## Lattice parameter a and transverse speed of sound computed for crystals with the cubic perovskite structure

What follows are calculated lattice parameter a and transverse speed of sound for 9 crystals with the cubic perovskite structure. I did the calculations in VASP 6.6.1 at the SCAN level.

| crystal | a (Å) | transverse speed of sound (km/s) |
|---|---|---|
| MgTiO3 | 3.810 | 5.261 |
| SrZrO3 | 4.144 | 4.301 |
| PbTiO3 | 3.933 | 3.668 |
| ZrSnO3 | 4.142 | 3.639 |
| PbZrO3 | 4.154 | 3.259 |
| CsCuCl3 | 4.917 | 2.375 |
| CsCaCl3 | 5.385 | 2.368 |
| CsPbCl3 | 5.634 | 1.637 |
| CsHgCl3 | 5.311 | 1.591 |

I get the highest transverse speed of sound for MgTiO3 (5.261 km/s) and the lowest transverse speed of sound for CsHgCl3 (1.591 km/s). I see a general trend: a larger lattice parameter a usually comes with a lower transverse speed of sound. SrZrO3 and PbTiO3 don't fit the trend. Although SrZrO3 has the larger lattice parameter a (4.144 Å versus 3.933 Å), its transverse speed of sound is higher: 4.301 km/s against 3.668 km/s. For the 4 crystals that contain chlorine I get a mean transverse speed of sound of 1.993 km/s, against 4.026 km/s for all the others.